Calculations with EAM in LAMMPS gave the change in volume per atom and distance to the site's neighbours shown here for 9 point defects in crystals that contain nickel.

\begin{tabular}{lrrrr}
\hline
crystal & crystal structure & defect & change in volume (\%) & mean distance to neighbours (Å) \\
\hline
NiCu8Pt3 & Pmmm & 12.5\% Co & 0.14 & 2.5376 \\
Ni3Pt4 & Cm & 8.33\% Ag & 1.76 & 2.6923 \\
Ni3Pt & R-3m & 16.7\% Pd & 4.61 & 2.6286 \\
Ni2Pt & P-3m1 & 5.56\% Ag, −3\% biaxial strain in the (0001) plane & 1.66 & 2.6083 \\
FeNi2 & I4/mmm & Pt-doped, cell of 27 atoms & -0.13 & 2.5256 \\
AlNi & R-3m & 12.5\% Co & 1.38 & 2.5955 \\
Ni6Pt & R-3m & 16.7\% Pd & 5.64 & 2.6205 \\
Fe2Co3Ni3 & Fmmm & 16.7\% Al & 2.57 & 2.5602 \\
Fe3Co2Ni7 & Pmm2 & 14.3\% Pt & 1.38 & 2.5431 \\
\hline
\end{tabular}

The distance to the site's neighbours is largest for Ni3Pt4 with 8.33% Ag (2.6923 Å) and smallest for Pt-doped FeNi2 (2.5256 Å). Where the distance to the site's neighbours is larger, the change in volume per atom is mostly larger as well. Against the trend, Ni3Pt4 with 8.33% Ag, although its distance to the site's neighbours (2.6923 Å) is larger than that of Ni6Pt with 16.7% Pd (2.6205 Å), has a change in volume per atom of 1.76 %, which is smaller than the 5.64 % of Ni6Pt with 16.7% Pd. Likewise, Ni2Pt with 5.56% Ag has a larger distance to the site's neighbours than Fe2Co3Ni3 with 16.7% Al (2.6083 Å and 2.5602 Å), but a smaller change in volume per atom (1.66 % and 2.57 %). The 3 crystals that contain iron have a mean distance to the site's neighbours of 2.5430 Å, the remaining ones a mean of 2.6138 Å.